Crystals of four elements: mean nearest-neighbour distance and elastic constant C13

I calculated the mean nearest-neighbour distance and elastic constant C13 of 11 crystals of four elements with SevenNet-l3i5+D3(BJ), running SevenNet, and set out the values in the table below.

| crystal | mean nearest-neighbour distance (Å) | C13 (GPa) |
|---|---|---|
| AlGaIn2S6 (R3) | 2.424 | 50.31 |
| GaInCu2O4 (P-3m1) | 1.909 | 112.47 |
| RbNaI2O8 (R-3m) | 1.940 | 6.77 |
| HfZn2SiO6 (R3) | 1.872 | 145.50 |
| SiGeSn2O8 (I-4) | 1.793 | 118.21 |
| Mg2TiSiO6 (R3) | 1.863 | 95.57 |
| ScAlB2N4 (P-42m) | 1.731 | 167.89 |
| Al4TeSeS2 (P3m1) | 2.442 | 9.28 |
| LaScNb2O8 (I-4) | 1.972 | 85.87 |
| Na2TaNbO6 (R3) | 2.024 | 75.77 |
| Na2Sr2CS (P-6) | 2.775 | 30.04 |

Of the crystals in the table, Na2Sr2CS has the largest mean nearest-neighbour distance, 2.775 Å, and ScAlB2N4 the smallest, 1.731 Å. Looking down the table, I see that the crystals with a larger mean nearest-neighbour distance mostly show a lower elastic constant C13.

A counterexample: AlGaIn2S6 (mean nearest-neighbour distance 2.424 Å, elastic constant C13 50.31 GPa) and RbNaI2O8 (mean nearest-neighbour distance 1.940 Å, elastic constant C13 6.77 GPa). The mean nearest-neighbour distance of AlGaIn2S6 is larger, yet its elastic constant C13 is higher. RbNaI2O8 and LaScNb2O8 have nearly the same mean nearest-neighbour distance, 1.940 Å and 1.972 Å, but clearly different elastic constants C13: 6.77 GPa and 85.87 GPa.